# The band gaps of crystals of four elements as calculated

For 11 crystals of four elements, the following table gives the band gaps. These values come from calculations with HSE06+D3(BJ), carried out in the unnamed plane-wave code. Before these calculations, the crystal structures had been relaxed with a different method, namely PBE. Unlike the other columns, the mean atomic mass is not computed from the calculations. It is fixed by the formula alone. It should be kept in mind that such calculations say nothing about whether every one of these crystals can be made. Some of them are known only on paper.

| crystal | structure | band gap (eV) | mean atomic mass (u) |
|---|---|---|---|
| NaLiI6O16 | P-4 | 4.305 | 43.64 |
| Al4SbAs2P | R3m | 1.083 | 51.31 |
| Li2TaNbO6 | R3 | 5.022 | 38.37 |
| ZrHfSn2O8 | Pmmm | 3.426 | 52.93 |
| TaBi2PO8 | Cm | 4.152 | 63.16 |
| Li2TaSbO6 | R3 | 4.568 | 41.26 |
| GaIn2As2N | P3m1 | 0.000 | 77.20 |
| Al2Ga3SbAs4 | R3m | 0.558 | 68.46 |
| BaCaHf2O6 | P4/mmm | 5.218 | 63.04 |
| AlIn4Sb3As2 | R3m | 0.000 | 100.14 |
| Li2TaPO6 | R3 | 5.133 | 32.18 |

- Grouping the table in two, the 4 crystals that contain arsenic reach a mean band gap of 0.410 eV, and the other crystals one of 4.546 eV.
- A general trend links the two properties, in that a higher mean atomic mass usually comes with a smaller band gap.
- A counterexample is provided by BaCaHf2O6, whose mean atomic mass of 63.04 u is higher than the 43.64 u of NaLiI6O16, while its band gap (5.218 eV) is nevertheless larger than the 4.305 eV of NaLiI6O16.
- Likewise, TaBi2PO8 has a higher mean atomic mass than Al4SbAs2P, at 63.16 u compared with 51.31 u, and yet the band gap of TaBi2PO8 (4.152 eV) is larger than that of Al4SbAs2P (1.083 eV).